Computed density of states near the Fermi level, mean nearest-neighbour distance and work function for films that contain silicon

Here are the calculated density of states near the Fermi level, mean nearest-neighbour distance and work function of 15 films that contain silicon. Method: PBE, run in GPAW.

```
crystal        crystal structure                    film  DOS within 0.2 eV of the Fermi level (states/eV per atom)  mean nearest-neighbour distance (Å)  work function (eV)
WSiGe(001)                  C2/m                  18.3 Å                                                        0.4                               2.6192                 4.8
SiC(010)                      Cm                   7.0 Å                                                        0.2                               1.7084                 4.8
Pt2SiGe(100)              Pmn2_1                   7.3 Å                                                        0.4                               2.4263                 4.8
NiPtSiGe(110)               P4mm                   7.1 Å                                                        0.4                               2.4410                 4.7
CoPtSiGe(100)               P2_1                   9.6 Å                                                        0.6                               2.3862                 4.6
PdWSi(001)                  Pnma                   7.5 Å                                                        0.5                               2.4710                 4.6
WMoSi4(010)                 Cmmm                   7.9 Å                                                        0.5                               2.5441                 4.4
TiSi2(001)                  Cmcm                  12.5 Å                                                        0.3                               2.4863                 4.4
LaMn2Si2(101)             I4/mmm                   7.5 Å                                                        0.8                               2.4751                 4.4
WMoSi3Ge(110)               P4mm                   9.2 Å                                                        0.5                               2.5425                 4.3
ZrHfSi4(100)                Pmma                   3.7 Å                                                        0.6                               2.5001                 4.2
Ta2Si(101)                I4/mcm                   5.9 Å                                                        0.9                               2.5768                 3.9
CaSi2(11-20)                   –  8 Å, Ca at the surface                                                        0.4                               2.6540                 3.8
TiSi(010)                      –  8 Å, Ti at the surface                                                        0.9                               2.6410                 3.6
BaScSiGe(010)               Amm2                   8.5 Å                                                        0.9                               2.7532                 3.3
```

Of the crystals, 3 contain platinum. Their mean work function is 4.7 eV, against 4.2 eV for the others. In most cases, the crystal with the larger work function has the smaller mean nearest-neighbour distance. Not all crystals follow this. WSiGe(001) has a larger work function than LaMn2Si2(101), 4.8 eV against 4.4 eV. Its mean nearest-neighbour distance, 2.6192 Å, is still larger than the 2.4751 Å of LaMn2Si2(101).